# Point defects in crystals that contain nitrogen and their change in volume per atom and distance to the site's neighbours

This table gives change in volume per atom and distance to the site's neighbours for 11 point defects in crystals that contain nitrogen. The values are not measured. They were calculated with CHGNet 0.3.0, using the chgnet package.

| crystal | crystal structure | defect | change in volume (%) | mean distance to neighbours (Å) |
|---|---|---|---|---|
| ZrN | rock salt | C-doped, cell of 32 atoms | 0.455 | 2.2929 |
| Ga3AlN4 | Pm | In-doped, cell of 32 atoms | 2.142 | 2.1330 |
| Fe3N | P6_322 | 16.7% C | 0.178 | 1.9115 |
| MoN | P6_3/mmc | 6.25% W | 0.202 | 2.1896 |
| InN | rock salt | S-doped, cell of 32 atoms | 4.696 | 2.6141 |
| TiMoN2 | P3m1 | 25% P | 9.202 | 2.5242 |
| YSc2N3 | Immm | 6.67% C | 0.685 | 2.3755 |
| Si2GeN4 | P2_1/m | 6.25% S | 3.913 | 2.2176 |
| YSc2In2N5 | Immm | 4% Si | 3.140 | 2.5551 |
| AlBN2 | C222 | C-doped, +3% biaxial strain in the (110) plane, cell of 32 atoms | 0.696 | 1.6604 |
| Hf4N3 | I4/mmm | 12.5% Bi | 5.906 | 2.7249 |

As a rule of thumb for this table, the larger the distance to the site's neighbours, the larger the change in volume per atom. Not every pair of crystals follows it. Compare C-doped ZrN and In-doped Ga3AlN4. C-doped ZrN has the larger distance to the site's neighbours, 2.2929 Å against 2.1330 Å. Its change in volume per atom, however, is smaller: 0.455 % against 2.142 %. The tendency also fails for MoN with 6.25% W and C-doped AlBN2. MoN with 6.25% W has the larger distance to the site's neighbours of the two (2.1896 Å and 1.6604 Å), yet the change in volume per atom of MoN with 6.25% W, 0.202 %, is smaller than the 0.696 % of C-doped AlBN2. The distance to the site's neighbours is largest for Hf4N3 with 12.5% Bi, at 2.7249 Å, and smallest for C-doped AlBN2, at 1.6604 Å. The distance to the site's neighbours of MoN with 6.25% W is 2.1896 Å and that of Si2GeN4 with 6.25% S is 2.2176 Å, almost the same. Their changes in volume per atom, 0.202 % and 3.913 %, differ clearly.